# Point defects in crystals that contain tin compared by maximum shift of a host atom and outward shift of the neighbours

This covers 8 point defects in crystals that contain tin. The maximum shift of a host atom and outward shift of the neighbours in the table were all obtained from r2SCAN calculations in VASP 6.6.1.

| crystal | crystal structure | defect | max. shift of a host atom (Å) | mean outward shift of neighbours (Å) |
|---|---|---|---|---|
| Si5Ge4Sn3 | P3m1 | Si-on-Ge antisite (site 2 of 4), cell of 36 atoms | 0.043 | 0.0 |
| Zr3Sn3N8 | R-3m | N vacancy (next to 3 Sn and 1 Zr), cell of 27 atoms | 0.077 | 0.0 |
| Si5GeSn2 | Cmm2 | Ge-on-Sn antisite, cell of 32 atoms | 0.137 | -0.1 |
| NaSnSb | P6_3mc | Sn-on-Na antisite, cell of 24 atoms | 0.274 | 0.0 |
| Si3Sn | P3m1 | Si vacancy (next to 1 Si and 3 Sn), cell of 35 atoms | 0.402 | -0.3 |
| Si9Sn | R3m | Si vacancy (site 6 of 9), cell of 29 atoms | 0.415 | -0.2 |
| Si14GeSn | P-42m | Si vacancy (site 4 of 5), cell of 31 atoms | 1.298 | -0.4 |
| HfSnTe4 | Imma | Hf vacancy, cell of 23 atoms | 1.735 | -0.1 |

The 5 crystals that contain silicon have a mean outward shift of the neighbours of -0.2 Å. The rest come to 0.0 Å. Broadly, the crystals with a larger outward shift of the neighbours are the ones with a smaller maximum shift of a host atom, though there are exceptions. It doesn't hold for the Hf vacancy in HfSnTe4 and the Si vacancy in Si3Sn. With -0.1 Å against -0.3 Å, the Hf vacancy in HfSnTe4 has the larger outward shift of the neighbours of the two, yet its maximum shift of a host atom (1.735 Å) is larger than that of the Si vacancy in Si3Sn (0.402 Å).